Crystals of three elements: elastic constant C11 and longitudinal speed of sound

The following table contains calculated values of elastic constant C11 and longitudinal speed of sound for 11 crystals of three elements. The calculations were carried out in UPET with PET-OMAD-S.

\begin{tabular}{lrrr}
\hline
crystal & structure & C11 (GPa) & longitudinal speed of sound (km/s) \\
\hline
LiMgP & half-Heusler & 107 & 7.416 \\
HgZnTe2 & P3m1 & 63 & 3.044 \\
CdPbSe2 & P4/mmm & 89 & 3.393 \\
AlGaO3 & R3c & 415 & 8.574 \\
ZrMoC2 & P-6m2 & 477 & 7.751 \\
ScCo2Si2 & I4/mmm & 262 & 7.242 \\
Hf4AlN3 & P6\_3/mmc & 332 & 5.282 \\
Mg5Se4S & I-4m2 & 70 & 4.605 \\
Zr4CN3 & Pm-3m & 504 & 7.616 \\
Sc4GaN5 & R-3m & 391 & 8.477 \\
ZnCdO2 & P-4m2 & 168 & 4.983 \\
\hline
\end{tabular}

The elastic constant C11 ranges from 63 GPa for HgZnTe2 to 504 GPa for Zr4CN3. As a rule, crystals with a higher longitudinal speed of sound are seen to have a higher elastic constant C11 as well, although there are exceptions. Not all crystals follow the trend, as LiMgP and Hf4AlN3 show. The longitudinal speed of sound is higher for LiMgP (7.416 km/s versus 5.282 km/s), but the elastic constant C11 of LiMgP, 107 GPa, is lower than that of Hf4AlN3, 332 GPa. The table can be split into the 3 crystals that contain nitrogen and the rest. The mean elastic constant C11 is 409 GPa for the first group and 206 GPa for the second.